Computed elastic constant C33 and volume per atom across crystals of four elements

For 18 crystals of four elements we calculated the elastic constant C33 and volume per atom with PET-OMat-S in UPET, and the results are in the table below. Unlike the other columns, the mean atomic mass needs no calculation beyond the formula.

| crystal | mean atomic mass (u) | C33 (GPa) | volume per atom (Å³) |
|---|---|---|---|
| LaGdB8C4 (I4/mmm) | 30.8 | 578.6 | 9.3 |
| Sr2ScVO6 (P4/mmm) | 36.7 | 285.7 | 12.8 |
| AlFe6AsN2 (I-42m) | 46.5 | 247.9 | 10.7 |
| Ti3Ni3SiGe2 (P-62m) | 54.8 | 216.8 | 13.7 |
| Mn3Cd2Ni3C2 (P4mm) | 59.0 | 245.3 | 11.9 |
| Zr2Nb2WC5 (R-3m) | 61.2 | 448.2 | 11.8 |
| Fe6Co6NiPt (P4mm) | 67.3 | 198.5 | 11.7 |
| Al4NiIrRu2 (R-3m) | 70.1 | 362.6 | 13.2 |
| MnFe2Ni5Pd4 (P4mm) | 73.8 | 177.2 | 12.8 |
| ZrHf2C2N (P3m1) | 81.0 | 442.8 | 12.4 |
| NaLiAg2Te2 (P-3m1) | 83.5 | 34.1 | 24.6 |
| Nb8Ni2SiSb (P422) | 84.2 | 248.4 | 17.1 |
| Ba2CuTeSe6 (I4/m) | 94.0 | 54.2 | 29.3 |
| In2CoNiBi2 (R3m) | 127.5 | 83.0 | 22.1 |
| In3Ag2Au3Pd4 (P-3m1) | 131.4 | 173.2 | 17.8 |
| ZnPb2Te2Se (I4/mmm) | 135.7 | 52.2 | 31.9 |
| Co2NiPt4Ir (P4/mmm) | 143.6 | 358.9 | 14.1 |
| ZrHfTi2Re8 (P3m1) | 154.6 | 367.8 | 16.9 |

In terms of elastic constant C33, NaLiAg2Te2 sits at the low end with 34.1 GPa and LaGdB8C4 at the high end with 578.6 GPa. There is a rough trend that the elastic constant C33 is lower where the volume per atom is larger. The trend breaks for ZrHfTi2Re8 and Fe6Co6NiPt. ZrHfTi2Re8 has a volume per atom of 16.9 Å³ and Fe6Co6NiPt one of 11.7 Å³, yet the elastic constant C33 is 367.8 GPa for ZrHfTi2Re8 and 198.5 GPa for Fe6Co6NiPt, so higher for ZrHfTi2Re8. Compare Zr2Nb2WC5 and Fe6Co6NiPt. Their volumes per atom are close, 11.8 Å³ and 11.7 Å³, while their elastic constants C33 are clearly apart, 448.2 GPa and 198.5 GPa.